Results for magnesium-doped crystals: distance to the site's neighbours and change in volume per atom

PET-MAD-S 1.6 calculations in UPET 0.3.1 give the distance to the site's neighbours and change in volume per atom shown below for 10 magnesium-doped crystals.

```
crystal     crystal structure                      defect  mean distance to neighbours (Å)  change in volume (%)
WN                    WC type  Mg-doped, cell of 36 atoms                             2.24                   0.0
Y2ScInN4                I-4m2  Mg-doped, cell of 32 atoms                             2.36                  −0.7
Cu2ZnSnS4                 I-4  Mg-doped, cell of 32 atoms                             2.43                   0.9
MoP                   WC type  Mg-doped, cell of 36 atoms                             2.53                   1.0
AlGa2SbAs2               Imm2  Mg-doped, cell of 30 atoms                             2.59                   0.9
AlInSbAs                  R3m  Mg-doped, cell of 28 atoms                             2.67                  −0.3
CdSe                rock salt  Mg-doped, cell of 54 atoms                             2.78                  −0.4
Pd5GeSn                P4/mmm  Mg-doped, cell of 28 atoms                             2.83                  −0.6
ZnAgPt2                P4/mmm  Mg-doped, cell of 32 atoms                             2.85                  −0.3
CsBi2             cubic Laves  Mg-doped, cell of 24 atoms                             3.17                   1.1
```

No clear link between the change in volume per atom and the distance to the site's neighbours appears here.